Effective electron mass and effective hole mass of crystals that contain cadmium

For 7 crystals that contain cadmium we calculated the effective electron mass and effective hole mass with PBE, using VASP 6.6.1. The results are collected in the table below. The mean atomic mass given in the table is derived from the composition alone and is not a result of the calculations.

```
crystal,structure,mean atomic mass (u),electron mass (mₑ),hole mass (mₑ)
CdPbSe2,Pmn2_1,119.4,1.15,0.530
Zn2Cd3Se3S2,Cm,76.9,0.09,0.233
MgCd3Se2S2,P-42m,72.9,0.13,0.340
MgZn3Cd3O7,Cm,47.8,0.09,0.271
MgCdTeS,R3m,74.1,0.14,0.267
ZnCdHg2S4,P-42m,88.4,0.05,0.138
CdS,P6_3mc,72.2,0.12,0.308
```

A larger effective electron mass is, on the whole, accompanied by a larger effective hole mass. MgCdTeS and CdS depart from this pattern: with 0.14 mₑ against 0.12 mₑ, MgCdTeS has the larger effective electron mass, yet its effective hole mass of 0.267 mₑ is smaller than the 0.308 mₑ found for CdS. Of the crystals in the table, 3 contain zinc. Their mean effective hole mass is 0.214 mₑ, whereas the remaining crystals average 0.361 mₑ.